**Mean nearest-neighbour distance and Poisson's ratio for a set of crystals of space group P3m1**

The table below lists the mean nearest-neighbour distance and Poisson's ratio of 8 crystals of space group P3m1, calculated with PET-OMat-S in UPET. The column with the mean atomic mass was not calculated in the simulations but taken from the formula of each crystal.

| crystal | mean nearest-neighbour distance (Å) | mean atomic mass (u) | Poisson's ratio |
|---|---|---|---|
| MgZn2Hg3Te6 | 2.78 | 127 | 0.32 |
| CoNiSn | 2.53 | 79 | 0.40 |
| AlGaPN | 2.08 | 35 | 0.27 |
| NiAuSnSb | 2.66 | 124 | 0.34 |
| Cd6TeSeS4 | 2.60 | 84 | 0.35 |
| MnWSeS | 2.47 | 87 | 0.29 |
| Cr4MoAs4C | 2.35 | 62 | 0.25 |
| TaNbCr2C2 | 2.05 | 67 | 0.31 |

The mean nearest-neighbour distance ranges from 2.05 Å for TaNbCr2C2 to 2.78 Å for MgZn2Hg3Te6. On the whole, the mean nearest-neighbour distance rises with the mean atomic mass: where the mean atomic mass is higher, the mean nearest-neighbour distance is mostly larger too. Not every pair fits. Take MnWSeS (mean atomic mass 87 u, mean nearest-neighbour distance 2.47 Å) and CoNiSn (mean atomic mass 79 u, mean nearest-neighbour distance 2.53 Å): MnWSeS has the higher mean atomic mass, yet its mean nearest-neighbour distance is smaller.